## Point defects in crystals that contain oxygen: maximum atomic spin moment, distance to the site's neighbours and maximum gap near the Fermi level

The maximum atomic spin moment, distance to the site's neighbours and maximum gap near the Fermi level below were calculated for 7 point defects in crystals that contain oxygen with PBEsol, using the unnamed code.

| crystal | crystal structure | defect | max. spin moment of an atom (μB) | mean distance to neighbours (Å) | max. gap near the Fermi level (eV) |
|---|---|---|---|---|---|
| In2CdO4 | spinel | 6.25% Mg | 0.063 | 2.129 | 1.0 |
| MgO2 | Pa-3 | 6.25% B | 0.105 | 1.273 | 2.2 |
| Si2SnO6 | C2 | In-doped, cell of 36 atoms | 0.113 | 2.024 | 3.2 |
| ScTaO4 | P2/c | Hf-doped, cell of 24 atoms | 0.120 | 2.083 | 4.1 |
| HfO2 | P2_1/c | 25% Cd | 0.391 | 2.278 | 3.9 |
| LiNbO3 | R3c | 12.5% K | 0.697 | 2.504 | 2.2 |
| BiFeO3 | R3c | P-doped, cell of 40 atoms | 3.556 | 2.219 | 0.8 |

By and large, the crystals with the larger distance to the site's neighbours are also those with the larger maximum atomic spin moment. In2CdO4 with 6.25% Mg and In-doped Si2SnO6 break the pattern. The distance to the site's neighbours of In2CdO4 with 6.25% Mg is larger (2.129 Å against 2.024 Å), but its maximum atomic spin moment is smaller (0.063 μB against 0.113 μB). Maximum atomic spin moment ranges from 0.063 μB for In2CdO4 with 6.25% Mg to 3.556 μB for P-doped BiFeO3.